**A table of densities of states near the Fermi level for crystals that contain silicon**

To get a feel for how such data can be read, we start from a table of 8 crystals that contain silicon. Their densities of states near the Fermi level were calculated with WC in FLEUR MaX-R8.1. It is important to know that the atomic positions and cell shapes came from an earlier relaxation with PBEsol. The values of mean atomic mass are not outcomes of the calculations but follow from the formula of each crystal.

| crystal | structure | mean atomic mass (u) | DOS within 0.2 eV of the Fermi level (states/eV per atom) |
|---|---|---|---|
| ReSi | P2_13 | 107 | 0.65 |
| LuNi2Si2 | I4/mmm | 70 | 0.59 |
| HfTa3Si4 | Pm | 104 | 0.48 |
| HfNiRu2Si4 | Pm | 69 | 0.33 |
| SiSn | P-3m1 | 73 | 0.30 |
| NiPtSi2 | Pmn2_1 | 77 | 0.27 |
| CaSi2 | I4_1/amd | 32 | 0.26 |
| CoPdSi4 | P4/mmm | 46 | 0.21 |

The density of states near the Fermi level and the mean atomic mass generally go up together here: where the density of states near the Fermi level is higher, the mean atomic mass is usually higher too. We should not expect the rule to hold for every pair. For LuNi2Si2 and NiPtSi2, the density of states near the Fermi level values are 0.59 states/eV per atom and 0.27 states/eV per atom, so LuNi2Si2 has the higher one, but the mean atomic mass values are 70 u and 77 u, and the mean atomic mass of LuNi2Si2 is lower. Reading down the column, we find that the density of states near the Fermi level is highest for ReSi, at 0.65 states/eV per atom, and lowest for CoPdSi4, at 0.21 states/eV per atom.